## Calculated maximum zone-centre phonon frequency without LO shift, bulk modulus and formation energy of crystals that contain tellurium

We report here the maximum zone-centre phonon frequency without LO shift, bulk modulus and formation energy of 9 crystals that contain tellurium, as calculated at the rVV10 level in the unnamed code.

| crystal | structure | max. phonon at Γ, no LO shift (cm⁻¹) | bulk modulus (GPa) | formation energy (eV/atom) |
|---|---|---|---|---|
| Sn4TeSeS2 | Pm | 243.0 | 28 | -0.4715 |
| NbFeTe2Se2 | P-6m2 | 260.2 | 39 | -0.2169 |
| BiSbTeSe2 | R3m | 168.6 | 38 | -0.2381 |
| Sc4GeTe7 | P-3m1 | 236.4 | 33 | -0.9627 |
| GeBiTe3 | P-31m | 262.6 | 26 | -0.1439 |
| W4Te5S3 | P3m1 | 366.9 | 49 | -0.2576 |
| PtSnTe4 | P-3m1 | 151.5 | 49 | -0.2304 |
| Ta5Te2 | I4/mmm | 173.3 | 68 | -0.1291 |
| PtMoTe4 | P-6m2 | 252.7 | 37 | -0.0769 |

The bulk modulus gives no useful indication of the formation energy for the crystals listed here. At -0.0769 eV/atom, the formation energy of PtMoTe4 is the highest in the set. The lowest value, -0.9627 eV/atom, belongs to Sc4GeTe7.